This table gives work function and density of states near the Fermi level for 7 films that contain molybdenum. None of these values are measured. They come from BEEF-vdW calculations carried out in VASP. We took the structures as relaxed with r2SCAN and did not relax them again.

| crystal | crystal structure | film | work function (eV) | DOS within 0.2 eV of the Fermi level (states/eV per atom) |
|---|---|---|---|---|
| HfNb2MoC4(010) | C2/m | 4.7 Å | 4.23 | 0.611 |
| TiMoC2(10-10) | R-3m | 3.5 Å | 4.06 | 0.639 |
| TaMoO4(100) | Cmmm | 6.9 Å | 4.51 | 0.679 |
| Ta5W4Mo(101) | P4/mmm | 12.6 Å | 4.23 | 0.740 |
| TiTa4Mo5(110) | P4/mmm | 9.0 Å | 4.78 | 0.947 |
| Ni4Mo(101) | I4/m | 6.0 Å | 4.97 | 1.307 |
| TiNb2Mo3(110) | P4/mmm | 4.5 Å | 4.62 | 1.499 |

The work function is largest for Ni4Mo(101) (4.97 eV) and smallest for TiMoC2(10-10) (4.06 eV). The work function and the density of states near the Fermi level tend to go together in this table: a larger work function usually comes with a higher density of states near the Fermi level. HfNb2MoC4(010) and TiMoC2(10-10) go against this trend. HfNb2MoC4(010) has the larger work function of the two (4.23 eV against 4.06 eV), yet its density of states near the Fermi level (0.611 states/eV per atom) is lower than that of TiMoC2(10-10) (0.639 states/eV per atom).